## Calculated volume per atom and band gap of crystals of space group Cm that contain bromine

The table lists the volume per atom and band gap of 6 crystals of space group Cm that contain bromine, which we calculate with r2SCAN+D3(BJ) in the unnamed code. The mean atomic mass is fixed by the formula and needs no calculation.

```json
[
  {"crystal": "Be2IBr3", "volume per atom (Å³)": 28.97, "mean atomic mass (u)": 64, "band gap (eV)": 5.424},
  {"crystal": "Nb2SeS3Br4", "volume per atom (Å³)": 24.57, "mean atomic mass (u)": 68, "band gap (eV)": 1.426},
  {"crystal": "Be2I3Br", "volume per atom (Å³)": 32.95, "mean atomic mass (u)": 80, "band gap (eV)": 4.589},
  {"crystal": "Ga2SbBr", "volume per atom (Å³)": 29.12, "mean atomic mass (u)": 85, "band gap (eV)": 0.938},
  {"crystal": "In2SbBr", "volume per atom (Å³)": 33.87, "mean atomic mass (u)": 108, "band gap (eV)": 0.691},
  {"crystal": "Bi4I3Br", "volume per atom (Å³)": 39.84, "mean atomic mass (u)": 162, "band gap (eV)": 0.914}
]
```

The data show a broad trend in which the mean atomic mass is higher where the volume per atom is larger. Be2IBr3 departs from this trend: its volume per atom is larger than that of Nb2SeS3Br4 (28.97 Å³ against 24.57 Å³), yet its mean atomic mass is lower (64 u against 68 u).